Here you will find calculated values of the electron affinity and minimum direct gap for 10 films that contain aluminium. The calculations were done with r2SCAN+D4 in the unnamed plane-wave code.

```
crystal	crystal structure	film	electron affinity (eV)	minimum direct gap (eV)
AlGaAsP(010)	Cm	11.8 Å	4.2	1.889
GaAlP2(11-20)	P3m1	11.7 Å	3.9	2.093
GaAlAs2(11-20)	P3m1	4.0 Å	3.6	2.272
AlP(10-10)	wurtzite	10.0 Å	3.7	2.345
Al2Ga2SiO8(001)	C2/m	14.9 Å	4.4	2.430
AlN(11-20)	wurtzite	4.7 Å	2.9	2.601
Li3Al2GaO6(010)	C2/m	4.3 Å	2.6	3.074
Al2BN3(100)	Cmc2_1	13.4 Å	1.7	3.337
Sr3Al2O6(101)	I4/mmm	11.0 Å	1.8	3.492
LaAlO3(11-20)	R-3c	8.0 Å	2.1	4.403
```

LaAlO3(11-20) has the largest minimum direct gap in this set, 4.403 eV, while AlGaAsP(010) has the smallest, 1.889 eV. As a general tendency, the minimum direct gap is smaller where the electron affinity is larger. Compare Al2Ga2SiO8(001) with GaAlP2(11-20). Although Al2Ga2SiO8(001) has the larger electron affinity (4.4 eV, against 3.9 eV for GaAlP2(11-20)), its minimum direct gap of 2.430 eV is larger than the 2.093 eV of GaAlP2(11-20). If the table is split into the 3 crystals that contain phosphorus and the rest, the mean minimum direct gap is 2.109 eV for the first group and 3.087 eV for the second.